**Crystals that contain cobalt compared by density of states near the Fermi level and Fermi velocity**

For 9 crystals that contain cobalt, the density of states near the Fermi level and Fermi velocity were calculated with AM05, using Elk. The results are collected in the table that follows. The atomic positions and cell shapes come from a prior relaxation at the PBEsol level. The mean atomic mass is included for reference. It depends only on the formula and not on any calculation.

```
crystal                DOS within 0.2 eV of the Fermi level (states/eV per atom)  mean Fermi velocity (×10⁵ m/s)  mean atomic mass (u)
CoSi2 (fluorite)                                                             0.3                           7.552                 38.37
Al2CoCu (P4/mmm)                                                             0.5                           4.397                 44.11
FeCo (CsCl type)                                                             0.7                           3.786                 57.39
CoCu (CsCl type)                                                             0.8                           3.219                 61.24
AlCoCu (half-Heusler)                                                        0.8                           3.040                 49.82
TaCo2Rh (P4/mmm)                                                             0.8                           3.056                100.43
CoCu (R-3m)                                                                  1.0                           3.409                 61.24
Fe2CoNi (P4/mmm)                                                             1.1                           3.101                 57.33
CoCu (WC type)                                                               1.1                           2.977                 61.24
```

A higher density of states near the Fermi level usually goes along with a lower Fermi velocity, although the pattern is not strict. The trend fails for CoCu (R-3m) against AlCoCu: CoCu (R-3m) leads in density of states near the Fermi level (1.0 states/eV per atom against 0.8 states/eV per atom), but its Fermi velocity is higher (3.409 ×10⁵ m/s against 3.040 ×10⁵ m/s).